Table of band gap, effective electron mass and lattice parameter a for crystals of space group R3 that contain sulfur

The table below gives the band gap, effective electron mass and lattice parameter a of 6 crystals of space group R3 that contain sulfur, calculated with PBE+D3(BJ) in VASP.

```
crystal    band gap (eV)  electron mass (mₑ)  a (Å)
Mg2SiSe6S           0.91                 1.2  6.385
Sn3Se5S             0.47                 0.3  6.602
Sn3SeS5             1.04                 0.4  6.401
GaIn3S6             0.43                 0.1  6.491
ZrHfTiS6            0.32                 0.6  6.128
Hf3SeS5             0.76                 0.5  6.263
```

Compare lattice parameter a and effective electron mass and you find that the larger the lattice parameter a, the smaller the effective electron mass, in most but not all cases. Mg2SiSe6S and ZrHfTiS6 run against this: Mg2SiSe6S has the larger lattice parameter a (6.385 Å against 6.128 Å), yet its effective electron mass is larger (1.2 mₑ against 0.6 mₑ). The largest lattice parameter a in the table belongs to Sn3Se5S, at 6.602 Å, and the smallest to ZrHfTiS6, at 6.128 Å.